The table below lists the mean nearest-neighbour distance and density of 9 crystals of space group P-3m1, which I calculated with PBEsol in VASP 6.6.1.

| crystal | mean nearest-neighbour distance (Å) | density (g/cm³) |
|---|---|---|
| ZnCd5O6 | 2.31 | 8.031 |
| ScTaInC | 2.42 | 8.871 |
| MnCoO2 | 2.02 | 6.956 |
| Sc2BN3 | 2.07 | 4.281 |
| Hf2TiO6 | 2.10 | 9.165 |
| WMo2O9 | 1.90 | 5.259 |
| TlIr2Si2 | 2.41 | 12.743 |
| TiAl2Pd3 | 2.65 | 8.024 |
| In3Ag2Au3Pd4 | 2.75 | 12.981 |

On the whole, crystals with a larger mean nearest-neighbour distance also have a higher density, though the rule is not strict. Not every pair fits. For TiAl2Pd3 and Hf2TiO6 the mean nearest-neighbour distance is 2.65 Å and 2.10 Å, the density 8.024 g/cm³ and 9.165 g/cm³, so TiAl2Pd3 has the lower density in spite of its larger mean nearest-neighbour distance. With 2.07 Å and 2.10 Å, Sc2BN3 and Hf2TiO6 are almost equal in mean nearest-neighbour distance. Their density, however, is 4.281 g/cm³ and 9.165 g/cm³.